## Volume per atom, formation energy and density of crystals of space group P-6m2

The volume per atom, formation energy and density of 12 crystals of space group P-6m2 were calculated with PBE in VASP and are tabulated below.

```
crystal     volume per atom (Å³)  formation energy (eV/atom)  density (g/cm³)
InAgAu4                     18.9                       -0.06             14.8
SrPdPt4                     19.0                       -0.53             14.2
In2AgAuPd2                  18.3                       -0.25             11.3
NiPd                        13.4                        0.09             10.3
Ni3CuSn2                    14.5                       -0.07              9.1
Ni2Pd2SiGe                  13.2                       -0.40              9.0
TiMo3N4                     10.0                       -0.70              8.1
MgAg4Ge                     18.1                       -0.02              8.1
YAgO2                       16.3                       -1.95              5.8
MnAl9CdMo                   16.5                       -0.05              4.2
Sc2CO                       14.2                       -1.79              3.4
Rb6AsP                      43.6                       -0.21              2.9
```

Across the table, formation energy does not follow density in any evident way. NiPd has the highest formation energy in the table, at 0.09 eV/atom, and YAgO2 the lowest, at -1.95 eV/atom.